Values of volume per atom and band gap obtained for crystals that contain titanium

Calculations with PBE+D2 in Quantum ESPRESSO 7.5 gave the volume per atom and band gap of 9 crystals that contain titanium, which are collected in the table below. No calculation was needed for the mean atomic mass, which was derived from the formula of each crystal.

```
crystal                    mean atomic mass (u)  volume per atom (Å³)  band gap (eV)
TiO2 (P3_221)                             26.62                19.833          3.423
TiO2 (Fd-3m)                              26.62                24.494          3.301
SrTiO3 (cubic perovskite)                 36.70                12.032          1.867
SrTiN2 (P4/nmm)                           40.88                14.341          0.838
TiBrN (Pmmn)                              47.26                18.371          0.606
TiN (rock salt)                           30.94                 9.529          0.000
ScTiCu2 (P4/mmm)                          54.98                15.900          0.000
Ti4C3N (Pm-3m)                            30.19                 9.940          0.000
MgTi2O4 (spinel)                          26.29                10.821          0.000
```

On the whole, where the volume per atom was larger, the band gap was larger too. Compared with SrTiO3, TiBrN had a larger volume per atom, 18.371 Å³ against 12.032 Å³, and yet a smaller band gap, 0.606 eV against 1.867 eV, contrary to the tendency. Averaged over the 4 crystals that contain oxygen, the band gap was 2.148 eV, and over the remaining ones 0.289 eV.

With PBE+D2, band gaps generally come out smaller than those found by measurement.